The volume per atom and minimum optical phonon frequency shown for these 10 crystals of two elements are calculated values, obtained with optB88-vdW in SIESTA 5.4.2. Unlike the other columns, the mean atomic mass comes straight from the formula rather than from the calculations.

<table>
<tr><th>crystal</th><th>structure</th><th>mean atomic mass (u)</th><th>volume per atom (Å³)</th><th>min. optical phonon at Γ (cm⁻¹)</th></tr>
<tr><td>RhPb</td><td>P6/mmm</td><td>155.1</td><td>22.1</td><td>-74.9</td></tr>
<tr><td>SnSe</td><td>Pnma</td><td>98.8</td><td>28.6</td><td>17.6</td></tr>
<tr><td>HfSe2</td><td>P6_3/mmc</td><td>112.1</td><td>25.6</td><td>24.0</td></tr>
<tr><td>SrSi2</td><td>P4_132</td><td>47.9</td><td>23.7</td><td>54.4</td></tr>
<tr><td>AsP3</td><td>Cm</td><td>42.0</td><td>21.4</td><td>104.1</td></tr>
<tr><td>Zr2Ni</td><td>I4/mcm</td><td>80.4</td><td>18.2</td><td>125.7</td></tr>
<tr><td>ZrS2</td><td>CdI2 type</td><td>51.8</td><td>22.6</td><td>144.3</td></tr>
<tr><td>RuO2</td><td>rutile</td><td>44.4</td><td>10.7</td><td>162.4</td></tr>
<tr><td>BP</td><td>Fmm2</td><td>20.9</td><td>17.0</td><td>188.8</td></tr>
<tr><td>BN</td><td>Fmm2</td><td>12.4</td><td>8.9</td><td>713.2</td></tr>
</table>

At the top stands BN, whose minimum optical phonon frequency of 713.2 cm⁻¹ is the highest in the table. At the other end lies RhPb, at -74.9 cm⁻¹. A higher mean atomic mass generally goes with a lower minimum optical phonon frequency here, although individual crystals may not follow it.

One pair that goes against it is Zr2Ni and SrSi2. Although Zr2Ni has the higher mean atomic mass, 80.4 u compared with 47.9 u, its minimum optical phonon frequency of 125.7 cm⁻¹ is higher than the 54.4 cm⁻¹ of SrSi2. Comparing ZrS2 with AsP3 gives one more exception. The higher mean atomic mass belongs to ZrS2, at 51.8 u against 42.0 u, but its minimum optical phonon frequency of 144.3 cm⁻¹ is still higher than the 104.1 cm⁻¹ of AsP3. Imaginary phonon frequencies appear in the table as negative numbers. Any such entry means the structure, as shown, is not stable.